## Point defects in crystals that contain selenium: density of states near the Fermi level and distance to the site's neighbours

We calculated the density of states near the Fermi level and distance to the site's neighbours of 12 point defects in crystals that contain selenium. The method was PBE+D3(BJ), and the program was VASP.

```
crystal    crystal structure                                                                defect  DOS within 0.4 eV of the Fermi level (states/eV per atom)  mean distance to neighbours (Å)
ScVTe2Se2              P-6m2                                            Bi-doped, cell of 24 atoms                                                      0.722                             2.86
V2TeSeS2                P3m1                                                              12.5% Sc                                                      0.628                             2.71
Ti2Se3S                 P3m1                                             W-doped, cell of 24 atoms                                                      0.517                             2.54
TaWSe2S2                P3m1                                            Nb-doped, cell of 24 atoms                                                      0.356                             2.52
TiMoSeS3                P3m1                                            Sb-doped, cell of 24 atoms                                                      0.354                             2.92
TiMoSe2S2               P3m1                                            Bi-doped, cell of 24 atoms                                                      0.320                             2.74
HfTi4Se10              P-3m1                                            Sb-doped, cell of 45 atoms                                                      0.317                             2.73
TiPtSnSe6               P3m1                                            Cl-doped, cell of 36 atoms                                                      0.308                             2.76
HfPtTeSe3               P3m1                       8.33% P, −1% biaxial strain in the (0001) plane                                                      0.294                             2.38
PtSe2              CdI2 type  Bi-doped, +1.6% biaxial strain in the (0001) plane, cell of 27 atoms                                                      0.265                             2.72
ReWSeS3                 P3m1                                                               16.7% P                                                      0.248                             2.43
ZrSnTeSe3               P3m1                                            Sb-doped, cell of 24 atoms                                                      0.243                             2.78
```

Of all crystals listed, Bi-doped ScVTe2Se2 has the highest density of states near the Fermi level (0.722 states/eV per atom). Sb-doped ZrSnTeSe3 has the lowest density of states near the Fermi level (0.243 states/eV per atom). Knowing the distance to the site's neighbours of a crystal in this table does not help predict its density of states near the Fermi level. In distance to the site's neighbours, V2TeSeS2 with 12.5% Sc and Sb-doped HfTi4Se10 are almost the same, with 2.71 Å and 2.73 Å. In density of states near the Fermi level, they differ markedly, with 0.628 states/eV per atom and 0.317 states/eV per atom. Of the crystals listed, 4 contain tellurium. These have a mean density of states near the Fermi level of 0.472 states/eV per atom, compared with 0.336 states/eV per atom for the remainder.